**Crystals of space group P4mm, calculated mean nearest-neighbour distance, transverse speed of sound, bulk modulus and elastic constant C44**

For 12 crystals of space group P4mm, the mean nearest-neighbour distance, transverse speed of sound, bulk modulus and elastic constant C44 were calculated with PET-OMat-S in UPET and are given in the table.

| crystal | mean nearest-neighbour distance (Å) | transverse speed of sound (km/s) | bulk modulus (GPa) | C44 (GPa) |
|---|---|---|---|---|
| Fe7CoNi5Pt | 2.50 | 3.05 | 132 | 128.49 |
| Fe5Ni2Pd2Pt | 2.57 | 3.01 | 148 | 124.98 |
| CuPtIrRu | 2.66 | 2.68 | 232 | 122.33 |
| NbReW2 | 2.76 | 2.80 | 275 | 120.76 |
| Nb2Cr2CN | 2.04 | 4.24 | 252 | 109.52 |
| NbCr2MoN2 | 2.05 | 4.14 | 291 | 106.20 |
| TiCoRuW | 2.59 | 2.66 | 211 | 100.16 |
| TiAlCoCu | 2.52 | 3.05 | 137 | 85.25 |
| Ti2TaWN2 | 2.19 | 2.91 | 211 | 80.10 |
| TiAlCoPt | 2.61 | 2.22 | 148 | 77.35 |
| HfTiRu3 | 2.65 | 2.40 | 179 | 63.97 |
| NbRuMo2O10 | 1.81 | 3.35 | 110 | 43.59 |

Transverse speed of sound ranges from 2.22 km/s for TiAlCoPt to 4.24 km/s for Nb2Cr2CN. On the whole, as transverse speed of sound rises, mean nearest-neighbour distance falls, with some departures.

NbReW2 goes against this: its transverse speed of sound is higher than that of TiAlCoPt (2.80 km/s against 2.22 km/s), yet its mean nearest-neighbour distance is larger (2.76 Å against 2.61 Å). Averaged over the 3 crystals that contain nitrogen, the transverse speed of sound is 3.76 km/s. For the remaining crystals it is 2.80 km/s.